The change in volume per atom and distance to the site's neighbours shown here were calculated for 7 point defects in crystals that contain nitrogen with ABINIT at the PBEsol level.

```
crystal   crystal structure                      defect  change in volume (%)  mean distance to neighbours (Å)
YScIn2N4               Pmmm  Hf-doped, cell of 32 atoms                  -0.8                            2.255
Nb3CN2               I4/mmm                    16.7% Ta                   0.0                            2.191
Si3N4                 I-43d   O-doped, cell of 28 atoms                   0.8                            1.818
Sc2InN3               P-3m1                     16.7% O                   1.0                            2.379
AlGaB2N4               P3m1  Hg-doped, cell of 32 atoms                   2.3                            2.096
Al2GaN3                P3m1                     16.7% C                   2.9                            2.007
InN             zinc blende                       25% S                  15.2                            2.545
```

Change in volume per atom and distance to the site's neighbours do not appear to be linked in any clear way here. The largest change in volume per atom belongs to InN with 25% S with 15.2 %, the smallest change in volume per atom to Hf-doped YScIn2N4 with -0.8 %.